The table below gives the surface energy and mean nearest-neighbour distance for 19 films with (001) faces, all of them calculated with MEAM in LAMMPS.

| crystal | crystal structure | film | surface energy (J/m²) | mean nearest-neighbour distance (Å) |
|---|---|---|---|---|
| Y(001) | fcc | 5.0 Å | 1.691 | 3.303 |
| Al(001) | fcc | 8.0 Å | 0.848 | 2.860 |
| Ag(001) | fcc | 6.1 Å | 0.971 | 2.835 |
| Zr(001) | fcc | 4.5 Å | 2.354 | 2.816 |
| Pt(001) | fcc | 7.9 Å | 2.273 | 2.738 |
| Mo(001) | bcc | 11.0 Å | 2.944 | 2.724 |
| Ir(001) | fcc | 7.7 Å | 2.907 | 2.715 |
| Pt2Mo(001) | Immm | 16.5 Å | 2.653 | 2.711 |
| W(001) | bcc | 6.3 Å | 3.863 | 2.707 |
| VPt2(001) | Immm | 16.9 Å | 2.908 | 2.689 |
| Ti2Pd3(001) | Cmcm | 9.3 Å | 2.054 | 2.657 |
| Al6Co(001) | C2/m | 19.0 Å | 0.954 | 2.623 |
| NiPd(001) | C2/m | 8.6 Å | 1.776 | 2.571 |
| CoPt(001) | C2/m | 4.4 Å | 2.394 | 2.496 |
| Fe(001) | bcc | 8.5 Å | 2.507 | 2.471 |
| Ni3Pt(001) | C2/c | 3.7 Å | 1.917 | 2.457 |
| FeCo4(001) | Immm | 6.3 Å | 2.063 | 2.428 |
| Al4Ni3(001) | C2/m | 9.1 Å | 1.246 | 2.370 |
| AlN(001) | rock salt | 10.1 Å | 1.577 | 2.046 |

Knowing the surface energy of a crystal here gives no clear indication of its mean nearest-neighbour distance. The mean nearest-neighbour distance ranges from 2.046 Å for AlN(001) to 3.303 Å for Y(001).